Below are the lattice parameter c, elastic constant C44 and bulk modulus of 11 crystals of the NiAs type. All values come from r2SCAN calculations run in VASP.

| crystal | c (Å) | C44 (GPa) | bulk modulus (GPa) |
|---|---|---|---|
| HfSe | 7.427 | 139.12 | 136 |
| TiAs | 6.041 | 117.46 | 126 |
| AlAs | 5.932 | 29.76 | 94 |
| PdTe | 5.741 | 15.43 | 105 |
| AuPb | 5.665 | 23.47 | 68 |
| InAu | 5.625 | 34.95 | 85 |
| PtSb | 5.531 | 25.64 | 139 |
| PtPb | 5.517 | 37.20 | 108 |
| AuSi | 5.471 | 8.80 | 118 |
| PtAs | 5.469 | 8.56 | 158 |
| NiSe | 5.257 | 17.10 | 125 |

Sorting by bulk modulus does not produce any recognizable order in the lattice parameter c. PtAs shows the highest bulk modulus in the table (158 GPa). The lowest bulk modulus belongs to AuPb (68 GPa). Averaged over the 3 crystals that contain gold, the bulk modulus is 90 GPa. For the rest of the table the mean is 124 GPa.